**Calculated band gaps of crystals of two elements**

The table lists the band gaps of 7 crystals of two elements, as calculated with HSE03 in VASP. The crystal structures had been relaxed with PBEsol before these calculations. The mean atomic mass is not a result of the calculations, but follows directly from the formula.

```
crystal             band gap (eV)  mean atomic mass (u)
InP (wurtzite)              1.395                    73
InSb (wurtzite)             0.298                   118
SiGe (zinc blende)          0.967                    50
CrTe (NiAs type)            0.000                    90
PtSe (zinc blende)          0.000                   137
LuCl3 (P6_3/m)              4.933                    70
BN (zinc blende)            5.546                    12
```

The mean atomic mass broadly runs against the band gap: where the band gap is larger, the mean atomic mass is mostly lower. The tendency does not hold for every pair. For InP, the band gap is larger than for SiGe (1.395 eV and 0.967 eV), but the mean atomic mass is higher (73 u and 50 u).